Crystals of space group C2/m and their band gaps

Listed below are 7 crystals of space group C2/m together with their band gaps. These values were obtained from calculations with PBE+D3(BJ) performed in VASP. Unlike the other columns, the mean atomic mass was derived from the formula of each crystal rather than calculated.

| crystal | mean atomic mass (u) | band gap (eV) |
|---|---|---|
| I | 127 | 0.00 |
| Na | 23 | 0.00 |
| Sb | 122 | 0.00 |
| CdH4C4N2Cl2 | 20 | 2.54 |
| F | 19 | 2.79 |
| H3C2 | 5 | 4.66 |
| SiO2 | 20 | 6.13 |

A tendency was apparent for the mean atomic mass to be lower in crystals whose band gap was larger. This did not hold for SiO2 and F. The band gap of SiO2, 6.13 eV, exceeded that of F, 2.79 eV, but the mean atomic mass of SiO2 was higher, at 20 u against 19 u.